What you see in the table are the net spin moments per atom of 9 crystals that contain nickel, calculated with PBE using CP2K. The mean atomic mass is just the formula's atomic masses averaged, so it is not an output of the calculations.

\begin{tabular}{lrr}
\hline
crystal & mean atomic mass (u) & net moment per atom (μB) \\
\hline
NiCu2Se3 (P-6m2) & 70 & 0.11 \\
Co2Ni2SiGe (P3m1) & 56 & 0.22 \\
NiH4Cl2O2 (C2/m) & 18 & 0.22 \\
CdNi4HgO8 (I-4m2) & 48 & 0.28 \\
ZnCdNi4O8 (I-4m2) & 39 & 0.29 \\
YNi3Rh2 (P6/mmm) & 78 & 0.30 \\
FeNiIr2 (P4/mmm) & 125 & 0.90 \\
NiO (zinc blende) & 37 & 0.99 \\
Co2NiCu (P-6m2) & 60 & 1.03 \\
\hline
\end{tabular}

Sorting by net spin moment per atom tells you little about the mean atomic mass. The two don't follow each other in any obvious way in this set. The net spin moment per atom is largest for Co2NiCu (1.03 μB) and smallest for NiCu2Se3 (0.11 μB).